**Maximum gap near the Fermi level and defect formation energy across point defects in crystals that contain antimony**

We worked through 6 point defects in crystals that contain antimony in ABINIT, computing the maximum gap near the Fermi level and defect formation energy of each with PBEsol, and the results went into the table below.

```
crystal	crystal structure	defect	max. gap near the Fermi level (eV)	defect formation energy (eV)
BSbO4	I-4	Li interstitial, cell of 25 atoms	1.599	-2.701
LiSbS3	R3c	S vacancy, cell of 29 atoms	0.251	0.016
BiSbS3	C2	Sb-on-Bi antisite, cell of 30 atoms	0.875	0.166
Al2InSb3	I-4m2	In vacancy, cell of 29 atoms	0.625	2.325
GaAlSb2	Pm	Li interstitial, cell of 25 atoms	0.417	-0.132
Al4SbAs2P	Pm	Li interstitial, cell of 33 atoms	0.503	0.139
```

For maximum gap near the Fermi level, the range ran from 0.251 eV for the S vacancy in LiSbS3 up to 1.599 eV for the Li interstitial in BSbO4. The maximum gaps near the Fermi level and defect formation energies in the table did not line up in any clear way. All defects were taken as neutral, with energies referred to atoms exchanged with the pure elements.